In the table, 10 crystals of space group P4mm that contain oxygen appear with their lattice parameter a and effective electron mass. Each value was calculated with PBE+D3(BJ) in the unnamed plane-wave code.

<table>
<tr><th>crystal</th><th>a (Å)</th><th>electron mass (mₑ)</th></tr>
<tr><td>LaBiI2O2</td><td>4.078</td><td>0.232</td></tr>
<tr><td>NaBiO2</td><td>4.121</td><td>0.314</td></tr>
<tr><td>CdSnO2</td><td>3.960</td><td>0.368</td></tr>
<tr><td>Zn3Pb5O8</td><td>4.009</td><td>0.389</td></tr>
<tr><td>ZrCdBr2O2</td><td>3.681</td><td>0.410</td></tr>
<tr><td>MgZrO3</td><td>3.892</td><td>0.465</td></tr>
<tr><td>LiBiO2</td><td>3.939</td><td>0.498</td></tr>
<tr><td>Mg3Sn5O8</td><td>3.914</td><td>0.552</td></tr>
<tr><td>SrZrBr2O2</td><td>3.768</td><td>0.941</td></tr>
<tr><td>ZrPbBr2O2</td><td>3.761</td><td>1.219</td></tr>
</table>

Of all entries, NaBiO2 had the largest lattice parameter a (4.121 Å) and ZrCdBr2O2 the smallest lattice parameter a (3.681 Å). As a rule, though not without exceptions, the crystals with the larger effective electron mass were those with the smaller lattice parameter a.

Comparing Mg3Sn5O8 with ZrCdBr2O2 gave a counterexample. The effective electron mass of Mg3Sn5O8, 0.552 mₑ, was larger than that of ZrCdBr2O2, 0.410 mₑ, whereas its lattice parameter a, 3.914 Å, was larger than the 3.681 Å found for ZrCdBr2O2. Averaged over the 3 crystals that contain bromine, the lattice parameter a was 3.737 Å. The remaining crystals averaged 3.988 Å.